# Values of volume per atom and band gap for a set of crystals that contain oxygen

Below are the volume per atom and band gap of 6 crystals that contain oxygen. None of these numbers comes from experiment. They were all calculated in VASP at the M06-SX level.

| crystal | volume per atom (Å³) | band gap (eV) |
|---|---|---|
| HfO2 (P4_2/nmc) | 10.98 | 6.87 |
| ZrHf3O8 (I-42m) | 11.08 | 6.80 |
| ZrHfO4 (I4_1/a) | 11.17 | 6.66 |
| Zr3HfO8 (I-42m) | 11.26 | 6.53 |
| ZrO2 (P4_2/nmc) | 11.35 | 6.41 |
| CdO (CsCl type) | 12.11 | 0.00 |

Here the relation is complete but inverted. The order by volume per atom is the order by band gap read backwards, crystal for crystal.